In the table, 16 crystals of four elements are given with their minimum direct gap and formation energy, which were obtained from PBE calculations in VASP 6.6.1. The mean atomic mass column is obtained from the formula alone, not from the calculations.

```
crystal,mean atomic mass (u),minimum direct gap (eV),formation energy (eV/atom)
B4SbAsP2 (Cm),38,1.026,-0.02
AlGaSbAs (Cm),73,0.341,-0.27
CoAgSO (R3m),54,0.244,-0.35
Al3Ga2As4P (R3m),55,0.877,-0.44
Y2AlGa2N5 (I4mm),41,0.447,-0.78
ScAlInN3 (Imm2),38,1.865,-0.80
K2CuBr2Cl (P3m1),56,1.306,-1.24
Li2NbSbO6 (R-3),32,3.131,-2.13
Sr2PtWO6 (I4/m),65,0.935,-2.14
Ca2TiPbO6 (Fm-3m),43,2.008,-2.26
NaLiP2F12 (R-3m),20,7.123,-2.71
Sc4PClO4 (C2/m),31,1.067,-2.82
Zr2HfSnO8 (Pmm2),51,2.429,-2.96
BaHf2PbO6 (P4/mmm),80,3.497,-2.97
Zr2HfSiO8 (I-4m2),43,4.353,-3.16
NaLaZr2O6 (Imm2),44,3.829,-3.21
```

The formation energy of B4SbAsP2, -0.02 eV/atom, is the highest value in the table. At the other end, -3.21 eV/atom is obtained for NaLaZr2O6. A tendency can be seen for the formation energy to be lower in crystals whose minimum direct gap is larger. Li2NbSbO6 and Sc4PClO4 go against this. Although the minimum direct gap of Li2NbSbO6 (3.131 eV) is larger than that of Sc4PClO4 (1.067 eV), a higher formation energy is obtained for Li2NbSbO6: -2.13 eV/atom against -2.82 eV/atom. Averaged over the 3 crystals that contain arsenic, the formation energy is -0.24 eV/atom. For the remaining crystals, the average is -2.12 eV/atom.